Below are the volume per atom, density of states near the Fermi level and maximum zone-centre phonon frequency without LO shift of 8 crystals of two elements. All values were calculated with PBEsol using GPAW 26.7.0.

```
crystal           volume per atom (Å³)  DOS within 0.2 eV of the Fermi level (states/eV per atom)  max. phonon at Γ, no LO shift (cm⁻¹)
Ta2C (CdI2 type)                 13.64                                                       0.23                                666.74
V3Mo (P4/mmm)                    13.57                                                       1.45                                295.83
CuSe (P4_2/mmc)                  20.54                                                       0.34                                255.67
TiZn3 (Fm-3m)                    14.14                                                       0.47                                251.20
NiGe2 (fluorite)                 15.18                                                       0.37                                209.90
HfMn (CsCl type)                 15.39                                                       1.17                                197.65
Ga4In (P4/nbm)                   20.31                                                       0.39                                179.24
Zn2Au (I4/mmm)                   14.99                                                       0.25                                177.19
```

No clear relation between density of states near the Fermi level and volume per atom can be seen in this table. With 1.45 states/eV per atom, V3Mo has the highest density of states near the Fermi level listed, while Ta2C has the lowest at 0.23 states/eV per atom.